For 9 crystals that contain oxygen, band gap, longitudinal speed of sound and Debye temperature were calculated with optB88-vdW using VASP 6.6.1. The results are tabulated below.

```json
[
  {"crystal": "Li2O", "structure": "antifluorite", "band gap (eV)": 5.15, "longitudinal speed of sound (km/s)": 9.4, "elastic Debye temperature (K)": 963},
  {"crystal": "SrCaTi2O6", "structure": "Fm-3m", "band gap (eV)": 1.86, "longitudinal speed of sound (km/s)": 8.6, "elastic Debye temperature (K)": 725},
  {"crystal": "SrTiO3", "structure": "cubic perovskite", "band gap (eV)": 1.83, "longitudinal speed of sound (km/s)": 8.1, "elastic Debye temperature (K)": 686},
  {"crystal": "BaZrO3", "structure": "cubic perovskite", "band gap (eV)": 3.19, "longitudinal speed of sound (km/s)": 6.9, "elastic Debye temperature (K)": 535},
  {"crystal": "SnO2", "structure": "rutile", "band gap (eV)": 0.72, "longitudinal speed of sound (km/s)": 6.7, "elastic Debye temperature (K)": 512},
  {"crystal": "GeCO4", "structure": "I-4", "band gap (eV)": 4.13, "longitudinal speed of sound (km/s)": 5.5, "elastic Debye temperature (K)": 465},
  {"crystal": "Ca3PbO", "structure": "Pm-3m", "band gap (eV)": 0.00, "longitudinal speed of sound (km/s)": 4.9, "elastic Debye temperature (K)": 356},
  {"crystal": "Sr3PbO", "structure": "Pm-3m", "band gap (eV)": 0.00, "longitudinal speed of sound (km/s)": 4.0, "elastic Debye temperature (K)": 274},
  {"crystal": "Ba3PbO", "structure": "Pm-3m", "band gap (eV)": 0.00, "longitudinal speed of sound (km/s)": 3.4, "elastic Debye temperature (K)": 212}
]
```

Every crystal holds the same rank in Debye temperature as in longitudinal speed of sound.